## Computed net spin moment per atom, degree of spin polarisation near the Fermi level and density of states near the Fermi level for crystals of four elements

For 8 crystals of four elements, the net spin moment per atom, degree of spin polarisation near the Fermi level and density of states near the Fermi level were calculated with LDA. The calculations were performed with SIESTA 5.4.2, and the results are collected in the table. Structural relaxation was carried out with PBEsol before the calculations reported here. The mean atomic mass is given for reference and is derived from the chemical formula alone.

| crystal | structure | net moment per atom (μB) | mean atomic mass (u) | degree of spin polarisation (%) | DOS within 0.2 eV of the Fermi level (states/eV per atom) |
|---|---|---|---|---|---|
| MnCoNi5Pt | Pmmm | 0.92 | 75.30 | 25 | 1.454 |
| MnCr2Ni2Pt3 | Cmmm | 1.04 | 107.69 | 23 | 1.397 |
| Mn5Co3NiPt | P4mm | 2.12 | 70.53 | 48 | 0.865 |
| BaSrRu2O6 | Fm-3m | 0.21 | 52.31 | 9 | 0.777 |
| CaMn2AsP | I4mm | 0.57 | 51.17 | 33 | 0.697 |
| NbFePb2O6 | P4/mmm | 0.32 | 65.91 | 48 | 0.327 |
| BaMn2SnO6 | P4/mmm | 0.59 | 46.19 | 56 | 0.256 |
| Ba2FeWO6 | Fm-3m | 0.40 | 61.03 | 100 | 0.220 |

In general, a higher density of states near the Fermi level is accompanied by a lower degree of spin polarisation near the Fermi level. Counter to this tendency, the degree of spin polarisation near the Fermi level of MnCoNi5Pt (25 %) is higher than that of BaSrRu2O6 (9 %), even though the density of states near the Fermi level of MnCoNi5Pt is higher (1.454 states/eV per atom vs 0.777 states/eV per atom). Of the crystals listed, Ba2FeWO6 has the highest degree of spin polarisation near the Fermi level (100 %) and BaSrRu2O6 the lowest degree of spin polarisation near the Fermi level (9 %).